**Table of Poisson's ratio and Young's modulus for crystals that contain lithium**

The table lists the Poisson's ratio and Young's modulus of 14 crystals that contain lithium. All values were calculated with MACE-MPA-0 in MACE 0.3.16.

| crystal | structure | Poisson's ratio | Young's modulus (GPa) |
|---|---|---|---|
| Li6BiAs | P4/mmm | 0.172 | 59.18 |
| Li2VSe2 | P-4m2 | 0.300 | 33.13 |
| Li2TaNbS6 | R3 | 0.258 | 48.85 |
| LiZnGa2 | P2/m | 0.378 | 34.92 |
| Ba2NaLiPd2H6 | P-3m1 | 0.384 | 28.32 |
| LiBr | rock salt | 0.245 | 39.84 |
| Li3LaMn2 | P6/mmm | 0.295 | 42.91 |
| Li4Mg3Hg | Im-3m | 0.246 | 36.65 |
| Na7LiB4O10 | P1 | 0.326 | 48.41 |
| RbLiTa2O6 | R3m | 0.413 | 70.72 |
| Li3Pb | Fm-3m | 0.224 | 36.69 |
| Li3SbO4 | Pmn2_1 | 0.280 | 79.90 |
| LiInS | P4/mmm | 0.341 | 24.97 |
| Li2IBr | P4/mmm | 0.244 | 33.32 |

In this table, the Young's modulus of Li3SbO4 is the highest, at 79.90 GPa. That of LiInS is the lowest, at 24.97 GPa. There is no clear trend between the Poisson's ratio and the Young's modulus among these crystals. We can split the table in two. The 3 crystals that contain oxygen average 66.34 GPa in Young's modulus. The others average 38.07 GPa.